The table below gives the ionisation energy and electron affinity of 12 films with (100) faces, calculated with HSE06@PBE in GPAW 26.7.0. The crystal structures were relaxed beforehand with PBEsol, a different method from the one used for the values here.

| crystal | crystal structure | film | ionisation energy (eV) | electron affinity (eV) |
|---|---|---|---|---|
| ZrHfO4(100) | I-4m2 | 4.0 Å | 8.57 | 2.233 |
| Ca2SnO4(100) | Pbam | 8.6 Å | 6.92 | 3.691 |
| Cd3Te2Se(100) | I-4m2 | 4.5 Å | 5.81 | 3.307 |
| Al4GaP5(100) | I-4 | 17.3 Å | 5.98 | 4.456 |
| LiInO2(100) | I4_1/amd | 10.8 Å | 6.60 | 3.350 |
| GeSnO4(100) | Cmmm | 6.5 Å | 9.54 | 6.853 |
| Ag2Se(100) | Cmcm | 4.6 Å | 6.24 | 3.489 |
| AlGa2As3(100) | Imm2 | 8.1 Å | 5.47 | 3.794 |
| Zn2CdTe3(100) | I-4m2 | 4.4 Å | 5.74 | 2.882 |
| Ga3AsP2(100) | Imm2 | 3.9 Å | 5.89 | 3.452 |
| PbBrF(100) | P4/nmm | 4.1 Å | 7.56 | 3.117 |
| ZrO2(100) | Pca2_1 | 10.5 Å | 8.54 | 3.085 |

No clear relationship between the electron affinity and the ionisation energy emerges from this table. Averaged over the 5 crystals that contain oxygen, the ionisation energy is 8.03 eV. For the remaining crystals the average is 6.10 eV.